Crystals of space group Pmn2_1 that contain platinum: lattice parameter a and density

The table lists the lattice parameter a and density of 12 crystals of space group Pmn2_1 that contain platinum, calculated with PET-OMAD-S in UPET. The mean atomic mass given in the table is obtained from the formula, not from the calculations.

```
crystal,mean atomic mass (u),a (Å),density (g/cm³)
Ti2PdPtSi2,75.57,3.77,8.66
Al2NiPt,76.93,4.13,9.42
Ti2AlPt2As,97.97,3.85,10.56
NiPtGe2,99.76,3.64,11.22
ZrPtGe2,107.89,4.04,10.33
TaPtSi2,108.05,4.34,12.39
PdPtGe2,111.69,3.67,11.60
HfPtGe2,129.71,3.82,12.29
InPt2P,133.99,3.48,13.24
InPt2As,144.98,3.66,13.57
GaPt2Sb,145.41,3.83,13.65
InPt2Sb,156.69,3.88,13.57
```

A clear trend of the lattice parameter a with the density is not found for these crystals.